### Table of volume per atom, band gap and density for crystals that contain zinc

For each of 10 crystals that contain zinc, the table gives volume per atom, band gap and density. Values are results of PBE+D3(BJ) calculations carried out with CP2K 2026.2.

\begin{tabular}{lrrr}
\hline
crystal & volume per atom (Å³) & band gap (eV) & density (g/cm³) \\
\hline
ZnHgTeSe (P3m1) & 28.9 & 0.0 & 6.8 \\
ZnCd2SeS2 (P3m1) & 24.5 & 0.7 & 4.9 \\
Zn2TeSe (Pmn2\_1) & 25.7 & 0.8 & 5.5 \\
ZnIn4CdO8 (F-43m) & 13.8 & 1.0 & 6.6 \\
ZnSnO2 (I4mm) & 16.6 & 1.1 & 5.4 \\
Zn2SeS (R3m) & 21.2 & 1.4 & 4.7 \\
MgZnSn2O6 (R3) & 11.8 & 1.7 & 6.0 \\
Li2ZnGeO4 (C2/m) & 9.1 & 2.4 & 4.9 \\
Mg4ZnO5 (I4/m) & 9.7 & 3.0 & 4.2 \\
ZnCO3 (R-3c) & 9.6 & 3.6 & 4.3 \\
\hline
\end{tabular}

The highest density in the table belongs to ZnHgTeSe (6.8 g/cm³), the lowest to Mg4ZnO5 (4.2 g/cm³). A larger band gap mostly goes with a lower density in this set. MgZnSn2O6 and ZnCd2SeS2 do not follow this tendency. MgZnSn2O6 has the larger band gap (1.7 eV against 0.7 eV), but its density (6.0 g/cm³) is higher than that of ZnCd2SeS2 (4.9 g/cm³).